# Calculated minimum optical phonon frequency and mean nearest-neighbour distance of crystals of space group R-3

The following data cover 14 crystals of space group R-3. For each crystal they give the minimum optical phonon frequency and mean nearest-neighbour distance, calculated with SevenNet-l3i5 in SevenNet.

```
crystal        min. optical phonon at Γ (cm⁻¹)  mean nearest-neighbour distance (Å)
Zr3Hf3AlGe                                70.8                               2.7775
Li2NbSbS6                                -84.4                               2.4791
AlGaS3                                    74.7                               2.3962
CdPtCl6                                   68.6                               2.3958
Na2Ca6BiSbO12                            102.7                               2.1751
La2TiInO6                                -40.4                               2.1223
MnSnO3                                   118.7                               2.0905
Na2TaNbO6                               -118.0                               2.0862
CsBrF6                                    46.0                               2.0688
CoSnO3                                   102.6                               2.0669
La2ScAlO6                                 46.4                               2.0478
Lu2ScAlO6                                105.6                               1.9991
ZnIn2GeO6                                104.0                               1.9911
NbBiH2O6                               -1502.6                               1.5840
```

The mean nearest-neighbour distance and the minimum optical phonon frequency do not appear to be related in any clear way in these data.

A structure with an imaginary phonon frequency is not stable in its present form. In the table, such frequencies appear as negative values.